## Volume per atom, maximum zone-centre phonon frequency without LO shift and minimum optical phonon frequency of crystals that contain gallium

For 14 crystals that contain gallium, the table gives the volume per atom, maximum zone-centre phonon frequency without LO shift and minimum optical phonon frequency as obtained from PBEsol calculations carried out with the unnamed code. The column with the mean atomic mass is taken from the formula of each crystal rather than computed.

```
crystal      structure  volume per atom (Å³)  mean atomic mass (u)  max. phonon at Γ, no LO shift (cm⁻¹)  min. optical phonon at Γ (cm⁻¹)
AlGa3As2P2         R3m                21.416                  56.0                                433.40                             53.6
Al2Ga3InSb6         Cm                29.706                  92.4                                311.60                             39.9
GaNiCu            P3m1                12.137                  64.0                                259.30                            106.4
Ga2In2SbAs3         Pm                26.791                  89.5                                253.59                             37.6
Al2Ga3SbP4         R3m                21.789                  50.9                                436.14                             39.9
BaGa2H2          P-3m1                16.636                  55.8                               1402.93                            102.3
GaAlP2          Pmc2_1                20.297                  39.7                                433.75                             73.6
Ga3CuAs2Se2      P-4m2                22.120                  72.6                                270.10                             55.3
AlGa2AsN2         Imm2                14.200                  44.9                                638.14                            102.2
Ga5As2P3          Imm2                21.083                  59.1                                375.67                             68.6
AlGa2BN4            Cm                 9.694                  29.2                                813.81                            143.3
Ti6AlGaC2       P4/mmm                14.079                  40.8                                715.51                            150.1
AlGa4Co5        P4/mmm                11.409                  60.1                                369.02                             84.7
Sc2GaIn2N5        C2/m                11.406                  45.9                                599.05                            112.4
```

The largest volume per atom in the table belongs to Al2Ga3InSb6 (29.706 Å³), the smallest to AlGa2BN4 (9.694 Å³). On the whole, the minimum optical phonon frequency is lower where the volume per atom is larger. BaGa2H2 and AlGa4Co5 show that the rule can fail. The volume per atom is larger for BaGa2H2 (16.636 Å³) than for AlGa4Co5 (11.409 Å³), whereas the minimum optical phonon frequency is higher for BaGa2H2 (102.3 cm⁻¹) than for AlGa4Co5 (84.7 cm⁻¹). Although the volume per atom is almost equal for AlGa2AsN2 (14.200 Å³) and Ti6AlGaC2 (14.079 Å³), the minimum optical phonon frequency differs markedly, 102.2 cm⁻¹ against 150.1 cm⁻¹.